Below are formation energy, effective hole mass and effective electron mass of 14 crystals that contain sulfur. None of the values is measured. They were computed in Quantum ESPRESSO 7.5 with rev-vdW-DF2.

| crystal | structure | formation energy (eV/atom) | hole mass (mₑ) | electron mass (mₑ) |
|---|---|---|---|---|
| As4Te3S3 | Cm | -0.079 | 0.293 | 0.162 |
| Hg4Se3S | Cm | -0.150 | 0.622 | 0.314 |
| Hg4Se3S | P-1 | -0.151 | 0.649 | 0.281 |
| Ge8Te3Se4S | Pm | -0.187 | 0.323 | 0.248 |
| Sn2SeS3 | P3m1 | -0.198 | 0.555 | 0.342 |
| As2S3 | P2_1/c | -0.224 | 0.843 | 0.888 |
| Ge4Se3S | P2_1 | -0.271 | 0.428 | 0.250 |
| GaAsP2S6 | P2_1 | -0.281 | 0.688 | 0.901 |
| Bi6Te3Se4S2 | P-1 | -0.318 | 0.260 | 0.129 |
| Bi6Te3Se2S4 | Cm | -0.322 | 0.511 | 0.142 |
| Mo4Te5S3 | Pm | -0.497 | 1.763 | 0.585 |
| Pb2SeS | P4/nmm | -0.617 | 0.130 | 0.133 |
| VReW2S8 | Imm2 | -0.959 | 0.816 | 0.746 |
| VReMo2S8 | Imm2 | -0.995 | 0.884 | 0.714 |

The largest effective electron mass belongs to GaAsP2S6, at 0.901 mₑ. The smallest belongs to Bi6Te3Se4S2, at 0.129 mₑ. The trend is positive. A larger effective hole mass usually comes with a larger effective electron mass. Mo4Te5S3 and GaAsP2S6 form an exception. Mo4Te5S3 has a larger effective hole mass (1.763 mₑ against 0.688 mₑ). Its effective electron mass is smaller all the same (0.585 mₑ against 0.901 mₑ). The 8 crystals that contain selenium have a mean effective electron mass of 0.230 mₑ. The others average 0.666 mₑ.

Not all of these crystals are known to be makeable. The calculations do not settle this. Some exist only on paper.